Crystals that contain gallium and their mean nearest-neighbour distance and density

This table covers 12 crystals that contain gallium. It gives their mean nearest-neighbour distance and density, calculated with SevenNet-l3i5+D3(BJ). The program was SevenNet.

\begin{tabular}{lrrr}
\hline
crystal & structure & mean nearest-neighbour distance (Å) & density (g/cm³) \\
\hline
GaInTe2 & P6\_3mc & 2.696 & 5.6 \\
GaIn3Se3S & P3m1 & 2.581 & 5.1 \\
Ga2TeSe & P-3m1 & 2.514 & 5.2 \\
Ga3In3Se4S2 & Cm & 2.495 & 5.0 \\
GaSe & P6\_3mc & 2.459 & 5.0 \\
GaS & P6\_3/mmc & 2.341 & 3.9 \\
GaB2Sb3 & Cc & 2.334 & 6.0 \\
Ga5InAsP5 & Cm & 2.331 & 4.4 \\
Al2GaBAs4 & Cm & 2.267 & 4.4 \\
GaInCdO4 & R3m & 2.055 & 6.5 \\
Sc2GaInN4 & P-42m & 2.037 & 5.0 \\
ScGaInN3 & Pm & 2.029 & 5.4 \\
\hline
\end{tabular}

The highest density belongs to GaInCdO4, at 6.5 g/cm³. The lowest density belongs to GaS, at 3.9 g/cm³. No consistent relation between the mean nearest-neighbour distance and the density appears in this set. Same mean nearest-neighbour distance, nearly: 2.055 Å for GaInCdO4, 2.037 Å for Sc2GaInN4. The density, however, is 6.5 g/cm³ and 5.0 g/cm³.